# Comparing crystals that contain silicon by effective hole mass, minimum direct gap and effective electron mass

Below are 7 crystals that contain silicon with their effective hole mass, minimum direct gap and effective electron mass, as calculated in SIESTA 5.4.2 with BLYP. We relaxed the structures with PBEsol first and then ran the calculations on them. The mean atomic mass in the table comes straight from the formula, not from the calculations.

```
crystal    structure  hole mass (mₑ)  mean atomic mass (u)  minimum direct gap (eV)  electron mass (mₑ)
SiC              R3m             0.6                 20.05                     3.55                0.37
Mg2SiO4        P-3m1             3.4                 20.10                     4.95                0.41
Si3SnO8         Pmmm             1.4                 27.58                     3.03                0.39
Si2GeSnO8       Imm2             1.4                 31.29                     2.54                0.33
ZrSiC2        P6_3mc             0.8                 35.83                     0.96                0.51
SiSn3O8         Pmmm             1.9                 42.68                     0.95                0.21
Hf3Si3N8          R3             1.5                 52.27                     2.85                1.04
```

- The minimum direct gap ranges from 0.95 eV for SiSn3O8 up to 4.95 eV for Mg2SiO4.
- On the whole, the minimum direct gap and the mean atomic mass move in opposite directions: a larger minimum direct gap tends to come with a lower mean atomic mass.
- Hf3Si3N8 and ZrSiC2 do not follow this. The minimum direct gap of Hf3Si3N8 is larger (2.85 eV versus 0.96 eV), but its mean atomic mass of 52.27 u is higher than the 35.83 u of ZrSiC2.